**Calculated bulk modulus and Fermi velocity for crystals of two elements**

The table below gives the bulk modulus and Fermi velocity for 13 crystals of two elements. All numbers come from WC calculations run in Quantum ESPRESSO.

```
crystal    structure  bulk modulus (GPa)  mean Fermi velocity (×10⁵ m/s)
VSe        rock salt               80.58                            2.02
TiPd3     Cu3Au type              208.24                            2.51
MgSc       CsCl type               51.13                            3.19
LaMg       CsCl type               37.23                            3.67
TiZn3     Cu3Au type              117.23                            3.67
ZrZn3     Cu3Au type              111.45                            4.33
TiN      zinc blende              214.96                            5.14
TiN        rock salt              299.97                            7.32
ScS        rock salt              110.34                            7.52
NbC        rock salt              317.86                            8.16
IrSi2       fluorite              190.75                            8.20
InAs       rock salt               72.23                            8.46
ZnIn2       fluorite               50.09                           13.40
```

The Fermi velocity ranges from 2.02 ×10⁵ m/s for VSe to 13.40 ×10⁵ m/s for ZnIn2. There is no obvious pattern linking the Fermi velocity to the bulk modulus in these data. A mean Fermi velocity of 3.50 ×10⁵ m/s is found for the 3 crystals that belong to the Cu3Au type. The remaining crystals give a mean of 6.71 ×10⁵ m/s. Compare NbC and IrSi2. Their Fermi velocity is almost the same, 8.16 ×10⁵ m/s and 8.20 ×10⁵ m/s. Their bulk modulus is not, with 317.86 GPa for NbC and 190.75 GPa for IrSi2.